# Results for crystals that contain gallium: maximum zone-centre phonon frequency without LO shift and bulk modulus

The table lists the maximum zone-centre phonon frequency without LO shift and bulk modulus of 14 crystals that contain gallium, as calculated with PET-OMAD-S in UPET.

```
crystal                max. phonon at Γ, no LO shift (cm⁻¹)  bulk modulus (GPa)
TaGaC2 (P3m1)                                        772.41               159.6
AlGa4N5 (R3m)                                        759.33               183.2
Al4Ga4P7N (Cm)                                       576.43                85.7
AlGa2InP4 (P-4m2)                                    432.84                75.2
Li3GaIn (R3m)                                        368.21                35.4
Ga3In3As2P4 (Cm)                                     348.79                65.2
GaInP2 (R3m)                                         344.82                70.1
AlGaBiAs (I2_12_12_1)                                333.25                51.1
Ga2In4Sb5P (P3m1)                                    319.06                45.3
AlGa2In3Sb6 (C222)                                   295.88                43.5
GaCuTeS (I2_12_12_1)                                 295.38                64.5
Ga4BiSb3 (Amm2)                                      208.04                45.8
GaInSb2 (R3m)                                        201.28                43.7
GaIn3Sb3As (Amm2)                                    197.86                43.7
```

Of all crystals listed, AlGa4N5 has the highest bulk modulus (183.2 GPa), while Li3GaIn has the lowest (35.4 GPa). In most cases, the crystals with a higher bulk modulus are also those with a higher maximum zone-centre phonon frequency without LO shift. An exception is found in GaCuTeS and Li3GaIn: although the bulk modulus of GaCuTeS is higher (64.5 GPa against 35.4 GPa), its maximum zone-centre phonon frequency without LO shift is lower than that of Li3GaIn (295.38 cm⁻¹ against 368.21 cm⁻¹). Among the crystals listed, 8 contain indium. Their mean bulk modulus is 52.8 GPa, compared with 98.3 GPa for the rest.